## Crystals that contain thorium compared by bulk modulus and Debye temperature

Below are 12 crystals that contain thorium with their bulk modulus and Debye temperature, all calculated with PBEsol using the unnamed plane-wave code.

| crystal | structure | bulk modulus (GPa) | elastic Debye temperature (K) |
|---|---|---|---|
| ThRu3B2 | P6/mmm | 250 | 430 |
| ThNi2 | cubic Laves | 149 | 264 |
| ThHf2O6 | C2/m | 144 | 362 |
| ThSi2 | P6/mmm | 117 | 314 |
| Th4As3P | Im-3m | 108 | 247 |
| Th2GaH4 | I4/mcm | 108 | 362 |
| ThAl4Co | Cmcm | 108 | 414 |
| ThAs | CsCl type | 106 | 241 |
| ThZn2 | P6/mmm | 85 | 245 |
| ThGa | Cmcm | 85 | 238 |
| ThLaZn | Ima2 | 59 | 181 |
| ThNa2F6 | P-62m | 55 | 287 |

As a tendency, the Debye temperature is higher where the bulk modulus is higher. Compare ThNi2 and ThAl4Co: ThNi2 has the higher bulk modulus (149 GPa, 108 GPa), but the lower Debye temperature (264 K, 414 K). Compare ThAs with ThNa2F6 as well. The bulk modulus of ThAs is higher (106 GPa versus 55 GPa), while its Debye temperature is lower (241 K versus 287 K), which is another exception. Of these, ThRu3B2 has the highest bulk modulus (250 GPa) and ThNa2F6 the lowest bulk modulus (55 GPa).